Crystals of space group R-3m: densities of states near the Fermi level

This table gives densities of states near the Fermi level for 10 crystals of space group R-3m. None of these values are measured. They come from LDA calculations carried out in SIESTA. Structural relaxation was done beforehand with r2SCAN. Unlike the other columns, the mean atomic mass follows from the chemical formula and needs no calculation.

| crystal | DOS within 0.2 eV of the Fermi level (states/eV per atom) | mean atomic mass (u) |
|---|---|---|
| AuPd | 0.67 | 151.7 |
| Pt4GeTe5 | 0.49 | 149.1 |
| Y4InAgHg2 | 1.04 | 122.4 |
| In2TeSe | 0.49 | 109.1 |
| Ag | 0.27 | 107.9 |
| AgPd | 0.48 | 107.1 |
| KSn2As2 | 0.35 | 85.3 |
| CuPd | 0.47 | 85.0 |
| Zr2Hf3N5 | 0.32 | 78.8 |
| HfMoC2 | 0.32 | 74.6 |

The density of states near the Fermi level and the mean atomic mass tend to go together in this table: a higher density of states near the Fermi level usually comes with a higher mean atomic mass. The trend does not hold for CuPd and Ag. The density of states near the Fermi level is 0.47 states/eV per atom for CuPd and 0.27 states/eV per atom for Ag, while the mean atomic mass is 85.0 u and 107.9 u respectively, so the mean atomic mass of CuPd is lower.